# Calculated defect formation energy, maximum shift of a host atom and outward shift of the neighbours of nitrogen vacancies

Values of defect formation energy, maximum shift of a host atom and outward shift of the neighbours are given for 15 nitrogen vacancies. All were calculated with PBEsol in VASP 6.6.1.

| crystal | crystal structure | defect | defect formation energy (eV) | max. shift of a host atom (Å) | mean outward shift of neighbours (Å) |
|---|---|---|---|---|---|
| GaInN2 | P3m1 | N vacancy (next to 3 Ga and 1 In), cell of 35 atoms | 2.6 | 0.35 | 0.031 |
| ScAl2InN4 | P3m1 | N vacancy (next to 3 Al and 1 In), cell of 31 atoms | 4.2 | 0.34 | −0.016 |
| AlIn2N3 | P3m1 | N vacancy (next to 3 Al and 1 In), cell of 23 atoms | 3.4 | 0.31 | 0.048 |
| Al3GaB2N6 | Cm | N vacancy (site 6 of 6), cell of 35 atoms | 5.8 | 0.27 | 0.249 |
| Ga3In2N5 | C2 | N vacancy (site 2 of 3), cell of 29 atoms | 2.4 | 0.22 | −0.038 |
| CrMoN2 | P3m1 | N vacancy (site 1 of 4), cell of 31 atoms | 1.5 | 0.16 | 0.018 |
| ZrMoN2 | P-6m2 | N vacancy (next to 3 Mo and 2 Zr), cell of 31 atoms | 1.8 | 0.14 | 0.079 |
| RuMoN2 | P6_3/mmc | N vacancy, cell of 31 atoms | 0.1 | 0.13 | −0.028 |
| W2MoN3 | P-6m2 | N vacancy (next to 3 Mo and 3 W), cell of 23 atoms | 0.5 | 0.10 | −0.021 |
| ScAl2N3 | Cm | N vacancy (site 1 of 6), cell of 35 atoms | 4.3 | 0.09 | −0.071 |
| Ti4MoN5 | C2/m | N vacancy (next to 2 Mo and 4 Ti), cell of 29 atoms | 1.9 | 0.09 | 0.042 |
| GaAlN2 | P3m1 | N vacancy (next to 1 Al and 3 Ga), cell of 31 atoms | 4.0 | 0.08 | −0.064 |
| Sc3Al2N5 | R-3m | N vacancy (site 3 of 3), cell of 39 atoms | 3.4 | 0.08 | 0.063 |
| YSc2N3 | P-3m1 | N vacancy (next to 6 Sc), cell of 23 atoms | 3.5 | 0.07 | 0.073 |
| TaNbCN | P3m1 | N vacancy, cell of 35 atoms | 3.6 | 0.03 | 0.031 |

No clear relation between defect formation energy and outward shift of the neighbours is seen in this table.